Listed below are 16 point defects in crystals that contain titanium with their substitution energy, distance to the site's neighbours and change in volume per atom, all calculated with PET-MAD-S 1.6 in UPET 0.3.1.

| crystal | crystal structure | defect | substitution energy (eV) | mean distance to neighbours (Å) | change in volume (%) |
|---|---|---|---|---|---|
| TiN | I4/mmm | C-doped, +0.75% biaxial strain in the (001) plane, cell of 32 atoms | 1.6 | 2.0925 | 0.2 |
| Ti3CN2 | P-3m1 | Zr-doped, cell of 24 atoms | 0.4 | 2.1874 | 2.4 |
| ZrTiN2 | R-3m | W-doped, cell of 28 atoms | 4.0 | 2.1907 | 0.0 |
| Ti3NbC4 | Pmmm | N-doped, cell of 32 atoms | -1.8 | 2.2073 | -0.4 |
| Zr2Ti3N5 | R-3m | Ta-doped, cell of 40 atoms | 1.7 | 2.2135 | -0.7 |
| ZrHf2Ti2N5 | C2/m | Sn-doped, cell of 30 atoms | 5.7 | 2.2269 | 1.9 |
| Hf2TiN3 | I4/mmm | Zr-doped, cell of 30 atoms | 0.0 | 2.2635 | 0.3 |
| Ti2CO | R-3m | P-doped, cell of 28 atoms | 2.2 | 2.2883 | 3.8 |
| HfTi3N4 | R-3m | Pb-doped, cell of 32 atoms | 8.6 | 2.3497 | 4.2 |
| Hf3TiC2N2 | P4mm | F-doped, cell of 32 atoms | -0.9 | 2.4453 | 1.0 |
| TiAs | P6_3/mmc | Ta-doped, cell of 32 atoms | 1.3 | 2.6113 | 0.2 |
| TiSi | Cmmm | Mo-doped, cell of 32 atoms | 1.0 | 2.7279 | -0.1 |
| Ti8Si7Ge | Fmmm | Ga-doped, cell of 32 atoms | 0.0 | 2.7762 | 0.4 |
| TiTaMo2 | Heusler | Mg-doped, cell of 32 atoms | 2.1 | 2.7997 | 0.0 |
| ZrTiSi2Ge2 | P2 | Sc-doped, cell of 24 atoms | 0.5 | 2.8373 | 0.2 |
| Ba2ZrTiO6 | Fm-3m | Pb-doped, cell of 40 atoms | 4.6 | 2.8826 | -0.5 |

No clear relation between change in volume per atom and distance to the site's neighbours appears in this table. Crystals that contain hafnium, 4 in all, reach a mean change in volume per atom of 1.9 %. The remaining ones come to 0.5 %. Values of change in volume per atom range from -0.7 % for Ta-doped Zr2Ti3N5 up to 4.2 % for Pb-doped HfTi3N4.

Neutral defects only, with energies for atoms exchanged with the pure elements.